# Computed mean nearest-neighbour distance and surface energy of films that contain tin

The table lists mean nearest-neighbour distance and surface energy for 11 films that contain tin. We compute every value with PET-OMat-S+D3(BJ), running UPET 0.3.1.

| crystal | crystal structure | film | mean nearest-neighbour distance (Å) | surface energy (J/m²) |
|---|---|---|---|---|
| SnSiO4(010) | P2_1/c | 4.6 Å | 1.771 | 1.21 |
| ZnSnSb2(110) | I-42d | 6.8 Å | 2.699 | 0.62 |
| Mg2SiSnN4(100) | I-4 | 4.7 Å | 1.904 | 1.82 |
| MgSnAs2(110) | I-42d | 6.5 Å | 2.599 | 0.75 |
| CaSnO3(001) | Pnma | 11.2 Å | 2.112 | 1.46 |
| Pd3Sn(311) | Cu3Au type | 3.6 Å | 2.720 | 1.95 |
| Mg2Zn3SnSe3S3(10-10) | P31m | 18.1 Å | 2.422 | 0.40 |
| CdSnO3(11-20) | R-3 | 8.2 Å | 2.084 | 1.30 |
| GeSnO4(010) | Cmmm | 6.6 Å | 1.937 | 1.14 |
| SnS2(001) | Fd-3m | 10.4 Å | 2.532 | 0.53 |
| MgSn2O3(010) | P2_1/m | 6.0 Å | 2.075 | 0.85 |

In this table, mean nearest-neighbour distance and surface energy don't track each other in any clear way. For ZnSnSb2(110) we find a mean nearest-neighbour distance of 2.699 Å and a surface energy of 0.62 J/m². For Pd3Sn(311) the mean nearest-neighbour distance is about the same, 2.720 Å, but the surface energy is clearly different, 1.95 J/m².